We calculated the formation energy and density of states near the Fermi level for 12 crystals that contain tellurium, using PBEsol in VASP 6.6.1, and collected the results in the table that follows. Some of these crystals exist only on paper, and calculations of this kind don't show whether all of them can be made.

| crystal | formation energy (eV/atom) | DOS within 0.2 eV of the Fermi level (states/eV per atom) |
|---|---|---|
| CuGeAsTe (R3m) | −0.006 | 0.3 |
| Cd3TeSe2 (Immm) | −0.384 | 0.3 |
| Li2InPTe (P4/mmm) | −0.483 | 0.3 |
| PtGe3Te2Se2 (C2/m) | −0.102 | 0.4 |
| Ca2Zr2Te3Se3 (Amm2) | −1.140 | 0.2 |
| Cd4TeSe3 (R-3m) | −0.407 | 0.2 |
| Sr2Zr2Te3Se3 (Amm2) | −1.266 | 0.2 |
| Al4Te (P4_2/nmc) | 0.228 | 0.5 |
| Fe3Te4 (C2/m) | −0.090 | 0.8 |
| Cd2SnTeSe2 (P-3m1) | −0.398 | 0.1 |
| LiNiAgTe2 (C2/m) | −0.017 | 0.6 |
| AlSnTe2 (P4/mmm) | −0.185 | 0.4 |

There is a tendency here: where the formation energy is higher, the density of states near the Fermi level is usually higher too. Compare CuGeAsTe with PtGe3Te2Se2. The formation energy is higher for CuGeAsTe (−0.006 eV/atom against −0.102 eV/atom), but the density of states near the Fermi level of CuGeAsTe is lower (0.3 states/eV per atom against 0.4 states/eV per atom). Averaged over the 6 crystals that contain selenium, the formation energy is −0.616 eV/atom. For the remaining ones it is −0.092 eV/atom.